We calculated the maximum atomic spin moment and distance to the site's neighbours of 17 point defects in crystals that contain tin with PBE, running the calculations in VASP. The table gathers the results.

```
crystal    crystal structure                             defect  max. spin moment of an atom (μB)  mean distance to neighbours (Å)
Sn2Se3S                    –  Ga-doped, sheet, cell of 36 atoms                             0.053                           2.6444
GeSnSe4                  I-4         In-doped, cell of 30 atoms                             0.074                           2.6359
ZnAl6SnN8                 Pm          C-doped, cell of 32 atoms                             0.142                           2.0057
SnSeS                      –                    8.33% As, sheet                             0.147                           2.7284
SnSiO4                    P2         Sb-doped, cell of 36 atoms                             0.197                           1.9641
Ge3Sn3N8                 P-6                           6.25% Si                             0.200                           2.3761
SnPS3                      –  Ga-doped, sheet, cell of 30 atoms                             0.289                           2.7233
Mg2SiSnN4                I-4          C-doped, cell of 32 atoms                             0.336                           1.8541
Mg4SiSnO8              F-43m                            6.25% P                             0.344                           2.1335
Co3Sn2S2                R-3m         Se-doped, cell of 28 atoms                             0.362                           2.2898
Sn3N4                 P6_3/m          C-doped, cell of 28 atoms                             0.381                           2.1197
ZnSnO3                   R32                           12.5% Ag                             0.402                           2.2221
Si3SnO8                 P2/m                            6.25% N                             0.523                           1.9604
HfSn3O8                 Pmmm          N-doped, cell of 24 atoms                             0.560                           2.1359
CeAuSn                P6_3mc                             25% La                             0.927                           3.4973
Si2Ge3Sn                P3m1          V-doped, cell of 24 atoms                             1.422                           2.4519
Ge2SnN4                   Cc                             25% Fe                             3.129                           1.9156
```

Knowing the distance to the site's neighbours of a crystal in this table tells you little about its maximum atomic spin moment. The 4 crystals that contain germanium have a mean maximum atomic spin moment of 1.206 μB. For the others the mean is 0.359 μB.